## Results for crystals that contain tin: band gaps

Calculated band gaps for 9 crystals that contain tin are given in the table. The calculations used vdW-DF-cx as implemented in SIESTA. Structural relaxation was carried out separately, with PBE+D3(BJ), prior to these calculations. Unlike the other columns, the mean atomic mass is taken from the formula rather than from any calculation. As a caveat, the calculations do not demonstrate that all of these crystals can be produced. Some of them have so far been described only on paper.

```
crystal     structure  band gap (eV)  mean atomic mass (u)
SnS2        CdI2 type            1.1                    61
Sn2SeS3            Pm            0.7                    69
TiSn3Se5S3       P3m1            0.2                    75
V2Sn3Se8S2       P3m1            0.0                    77
Sn4Se3S5           Pm            0.8                    73
Zr2VSnSe8       P-3m1            0.0                    82
Ti2VSnSe8       P-3m1            0.0                    75
HfSnSe4          P3m1            0.5                   102
ZrSn4TeSe9       P3m1            0.0                    94
```

Of the crystals listed, 3 contain vanadium. Their mean band gap is 0.0 eV, while the others have a mean of 0.6 eV. As a rule, though not without exceptions, a larger band gap goes together with a lower mean atomic mass in this table. An exception is HfSnSe4: its band gap (0.5 eV) is larger than that of Ti2VSnSe8 (0.0 eV), yet its mean atomic mass (102 u) is higher than that of Ti2VSnSe8 (75 u).